**Volume per atom, formation energy, maximum zone-centre phonon frequency without LO shift and shear modulus in a set of crystals of space group Pmmm**

The following table gives the volume per atom, formation energy, maximum zone-centre phonon frequency without LO shift and shear modulus for 10 crystals of space group Pmmm. The values are results of PET-OMAD-S calculations run in UPET.

```
crystal      volume per atom (Å³)  formation energy (eV/atom)  max. phonon at Γ, no LO shift (cm⁻¹)  shear modulus (GPa)
CsSnI2Cl                    40.47                     -1.1827                                115.83                    6
Ti3NbGe4                    15.83                     -0.4934                                319.94                   39
TaW2Mo                      16.00                     -0.0890                                248.49                   96
AgIrRu2                     14.29                      0.3706                                221.91                  119
CsGeI2Cl                    36.01                     -1.0709                                143.67                   10
CsPbI2Cl                    42.07                     -1.2461                                119.35                    4
Hf2NbWGe8                   16.36                     -0.3031                                229.64                   86
Sc2ZrAs2Se2                 21.86                     -1.2865                                273.39                   44
GaCdCu                      17.56                      0.0105                                240.24                   30
TaNbW2                      16.52                     -0.0342                                249.90                   66
```

Ordering the crystals by shear modulus shows that the volume per atom mostly runs the other way. Those with a higher shear modulus usually have a smaller volume per atom. The trend does not hold for all pairs. The shear modulus of Hf2NbWGe8 is higher than that of Ti3NbGe4 (86 GPa against 39 GPa), but its volume per atom is larger (16.36 Å³ against 15.83 Å³).